We calculated the band gaps of 6 crystals of the CdI2 type with PBE, using GPAW, and the results are listed below. All structures used here were first relaxed with PBE+D3(BJ). Unlike the other columns, the mean atomic mass is taken from the formula and not from the calculations.

\begin{tabular}{lrr}
\hline
crystal & band gap (eV) & mean atomic mass (u) \\
\hline
TiS2 & 0.0 & 37.33 \\
TiSe2 & 0.0 & 68.60 \\
NiTe2 & 0.0 & 104.63 \\
SnSe2 & 0.3 & 92.22 \\
ZrS2 & 0.7 & 51.78 \\
HfS2 & 0.9 & 80.87 \\
\hline
\end{tabular}

Replacing one element by the next heavier member of its group raises the band gap at each step: TiS2 0.0 eV, ZrS2 0.7 eV, HfS2 0.9 eV. Sorting by band gap does not bring any clear order into mean atomic mass for this set. Crystals that contain sulfur (3 of them) have a mean band gap of 0.5 eV, whereas the other crystals average 0.1 eV.